Elastic constant C11, density and volume per atom across crystals with the cubic Laves structure

For 15 crystals with the cubic Laves structure we calculated the elastic constant C11, density and volume per atom with PET-OMAD-S in UPET 0.3.1, and the table collects those values.

| crystal | C11 (GPa) | density (g/cm³) | volume per atom (Å³) |
|---|---|---|---|
| NaBi2 | 40 | 7.37 | 33.1 |
| KBi2 | 43 | 7.22 | 35.1 |
| RbBi2 | 46 | 7.76 | 35.9 |
| CsBi2 | 50 | 8.23 | 37.1 |
| RbSb2 | 57 | 5.75 | 31.7 |
| MgZn2 | 101 | 5.40 | 15.9 |
| CaAl2 | 104 | 2.49 | 20.9 |
| BaPd2 | 109 | 9.35 | 20.7 |
| MgCu2 | 139 | 6.03 | 13.9 |
| CaPd2 | 142 | 7.64 | 18.3 |
| LaPt2 | 203 | 14.94 | 19.6 |
| SrIr2 | 223 | 14.07 | 18.6 |
| ZrMo2 | 224 | 8.81 | 17.8 |
| Cu2Pt | 263 | 14.37 | 12.4 |
| V2W | 353 | 11.50 | 13.7 |

If you sort by elastic constant C11, the volume per atom mostly goes down, so a higher elastic constant C11 tends to come with a smaller volume per atom. If you compare LaPt2 with MgZn2, it goes against the trend. LaPt2 has the higher elastic constant C11 (203 GPa against 101 GPa), and still its volume per atom (19.6 Å³) is larger than that of MgZn2 (15.9 Å³).